## Computed defect formation energy and gap between filled and empty levels for point defects in crystals that contain hafnium

Calculated defect formation energy and gap between filled and empty levels (method PBE, code GPAW 26.7.0) are tabulated for 6 point defects in crystals that contain hafnium.

```
crystal,crystal structure,defect,defect formation energy (eV),gap between filled and empty levels (eV)
HfPtSi,Pnma,"Si vacancy, cell of 23 atoms",2.64,0.000
HfNiSi,I-4m2,"Si vacancy, −0.75% biaxial strain in the (001) plane, cell of 23 atoms",4.27,0.000
Hf3TiSe8,–,"Se-on-Hf antisite, sheet, cell of 36 atoms",4.74,0.381
Hf3TeS5,–,"Hf vacancy (6-fold site), sheet, cell of 26 atoms",6.01,0.861
ZrHfPtS6,–,"Hf vacancy, sheet, cell of 35 atoms",8.54,0.175
ZrHfO4,Cmmm,"Hf vacancy, cell of 23 atoms",16.85,0.000
```

Gap between filled and empty levels and defect formation energy show no consistent trend with respect to each other here. Defect energies are for neutral defects, with atoms exchanged against the pure elements.